# Worked example with point defects in crystals that contain germanium and their outward shift of the neighbours and maximum shift of a host atom

In this example we computed the outward shift of the neighbours and maximum shift of a host atom of 7 point defects in crystals that contain germanium. Every calculation used MACE-MPA-0 and was run in MACE 0.3.16.

```
crystal  crystal structure                                                                        defect  mean outward shift of neighbours (Å)  max. shift of a host atom (Å)
SiGe                  R-3m                                                  Ge vacancy, cell of 51 atoms                                -0.266                           0.27
Pt2SiGe             P2_1/m                             Si-on-Pt antisite (site 2 of 2), cell of 32 atoms                                 0.011                           0.25
Si2GeSn               Pmm2  Ge-on-Sn antisite, −2.4% biaxial strain in the (001) plane, cell of 32 atoms                                -0.139                           0.14
MnAlGe              P4/nmm                                                  Al vacancy, cell of 23 atoms                                -0.020                           0.13
SiGeO4              I4_1md                                           Si-on-Ge antisite, cell of 48 atoms                                -0.077                           0.09
LaAlGe              I4_1md                                           Ge-on-Al antisite, cell of 30 atoms                                 0.065                           0.07
Si9Ge                   Cm                             Ge-on-Si antisite (site 2 of 9), cell of 30 atoms                                 0.034                           0.03
```

Next we compared the maximum shift of a host atom with the outward shift of the neighbours. Crystals with a larger maximum shift of a host atom mostly had a smaller outward shift of the neighbours, though not in every case. Not all crystals followed this. Compared with the Si-on-Ge antisite in SiGeO4, the Si-on-Pt antisite in Pt2SiGe had a larger maximum shift of a host atom, 0.25 Å against 0.09 Å, and still a larger outward shift of the neighbours, 0.011 Å against -0.077 Å.